Calculated maximum zone-centre phonon frequency without LO shift and volume per atom for crystals that contain antimony

The table gives calculated values of the maximum zone-centre phonon frequency without LO shift and volume per atom for 7 crystals that contain antimony. The calculations were done in UPET 0.3.1 with PET-OMat-S. The mean atomic mass in the table is not a result of the calculations. It follows directly from the formula of each crystal.

\begin{tabular}{lrrr}
\hline
crystal & max. phonon at Γ, no LO shift (cm⁻¹) & mean atomic mass (u) & volume per atom (Å³) \\
\hline
InCoAgSb (Pmn2\_1) & 232.44 & 101 & 20.3 \\
La2AgAuSb4 (P-4m2) & 146.18 & 134 & 26.6 \\
Mn2NiAgSb2 (R3m) & 225.99 & 87 & 19.8 \\
Si5GeSb8 (Pm) & 326.17 & 85 & 33.1 \\
AlGaInSb3 (P3m1) & 303.37 & 96 & 32.3 \\
Al2GaSb2As (P3m1) & 343.13 & 74 & 27.8 \\
K2NbSbO6 (P4/mmm) & 739.64 & 39 & 13.2 \\
\hline
\end{tabular}

Knowing the mean atomic mass of a crystal here does not say much about its volume per atom. The volume per atom ranges from 13.2 Å³ for K2NbSbO6 up to 33.1 Å³ for Si5GeSb8.